This section turns to 8 crystals that contain tin, whose minimum direct gap and effective electron mass were computed with PBE as implemented in GPAW and are listed in the table that follows. Before these calculations were carried out, the crystal structures had been relaxed with a different method, r2SCAN. The column of mean atomic masses stands apart from the rest, as these values follow from the formula rather than from the calculations.

```
crystal      structure  minimum direct gap (eV)  mean atomic mass (u)  electron mass (mₑ)
K2SnI4BrCl        I4mm                     0.54                    91               0.513
SnPbBr2F2         P4mm                     2.26                    87               0.413
SiGeSnN4        P2_1/m                     1.85                    39               0.279
Rb2SnI4BrCl       I4mm                     0.49                   101               0.392
Cs2SnI4BrCl       I4mm                     0.46                   112               0.376
SnPbI2F2          P4mm                     1.85                   103               0.394
MgCd2SnS4         P3m1                     1.43                    62               0.821
SnSiO4            Pmma                     2.28                    35               0.545
```

Broadly speaking, the mean atomic mass falls as the minimum direct gap rises in this set, so that crystals with a larger minimum direct gap mostly show a lower mean atomic mass. An exception can be seen in SnPbI2F2 compared with K2SnI4BrCl, since SnPbI2F2 has a larger minimum direct gap (1.85 eV as opposed to 0.54 eV) but a higher mean atomic mass (103 u as opposed to 91 u). A close match in minimum direct gap does not guarantee a similar mean atomic mass: SnPbBr2F2 and SnSiO4, with 2.26 eV and 2.28 eV, have a mean atomic mass of 87 u and 35 u respectively.